Calculated change in volume per atom, substitution energy and density of states near the Fermi level are given for 12 zinc-doped crystals. The calculations used PBEsol and were run in VASP.

| crystal | crystal structure | defect | change in volume (%) | substitution energy (eV) | DOS within 0.4 eV of the Fermi level (states/eV per atom) |
|---|---|---|---|---|---|
| HgPt3 | Cu3Au type | Zn-doped, cell of 32 atoms | -1.12 | -1.329 | 0.9 |
| Li2AgP | P6_3/mmc | Zn-doped, cell of 24 atoms | -0.84 | 0.248 | 0.1 |
| AlCu | R-3m | Zn-doped, cell of 32 atoms | -0.45 | 0.162 | 0.3 |
| Ag3Au | Cu3Au type | Zn-doped, cell of 32 atoms | -0.40 | 0.039 | 0.3 |
| Be4GaRe | F-43m | Zn-doped, cell of 24 atoms | -0.25 | 0.339 | 0.5 |
| AlMoB | Cmcm | Zn-doped, cell of 30 atoms | -0.18 | 0.386 | 0.2 |
| W2Si3Ge | P2/m | Zn-doped, cell of 24 atoms | -0.17 | 0.369 | 0.3 |
| ZrAl3 | I4/mmm | Zn-doped, cell of 32 atoms | -0.14 | 0.205 | 0.3 |
| AgAuSb | P4/nmm | Zn-doped, cell of 24 atoms | -0.14 | -0.100 | 0.3 |
| Pt2Si | I4/mmm | Zn-doped, cell of 24 atoms | -0.07 | 1.031 | 0.3 |
| HgPtSn | half-Heusler | Zn-doped, cell of 24 atoms | 0.30 | 0.583 | 0.4 |
| Co3NiSi8 | Pm-3m | Zn-doped, cell of 24 atoms | 0.93 | 1.235 | 0.4 |

A higher substitution energy mostly goes with a larger change in volume per atom in this set. The tendency does not hold for Zn-doped Li2AgP compared with Zn-doped AgAuSb. With a higher substitution energy (0.248 eV, against -0.100 eV for Zn-doped AgAuSb), Zn-doped Li2AgP has a smaller change in volume per atom, -0.84 % against -0.14 %.

Another case: with substitution energy values of 0.386 eV for Zn-doped AlMoB and 0.205 eV for Zn-doped ZrAl3, Zn-doped AlMoB has the higher substitution energy, while its change in volume per atom of -0.18 % is smaller than the value of -0.14 % found for Zn-doped ZrAl3. The change in volume per atom ranges from -1.12 % for Zn-doped HgPt3 to 0.93 % for Zn-doped Co3NiSi8. Averaged over the 3 crystals that contain silicon, the change in volume per atom is 0.23 %, against -0.36 % for the remaining crystals.